Elemental crystals: elastic constant C11, Fermi velocity and elastic constant C44

Below are elastic constant C11, Fermi velocity and elastic constant C44 for 10 elemental crystals, as obtained from calculations with PBE+rVV10L in VASP 6.6.1.

```
crystal,structure,C11 (GPa),mean Fermi velocity (×10⁵ m/s),C44 (GPa)
Ru,fcc,492.08,6.74,259.0
Rh,fcc,431.19,5.99,196.0
Cu,fcc,183.65,10.90,83.7
Ta,bcc,272.35,5.94,79.4
Ag,bcc,92.51,13.64,59.3
Ag,fcc,123.58,14.02,47.3
Au,fcc,167.46,13.29,31.0
Ge,fcc,61.77,15.52,17.2
Ge,Pm-3m,155.18,14.17,10.7
Bi,Pm-3m,128.74,16.62,4.5
```

The elastic constant C11 ranges from 61.77 GPa for Ge (fcc) to 492.08 GPa for Ru. Where the elastic constant C11 is higher, the Fermi velocity is usually lower. Ru and Ta do not follow this tendency. Ru has the higher elastic constant C11 (492.08 GPa against 272.35 GPa), but its Fermi velocity is higher (6.74 ×10⁵ m/s against 5.94 ×10⁵ m/s).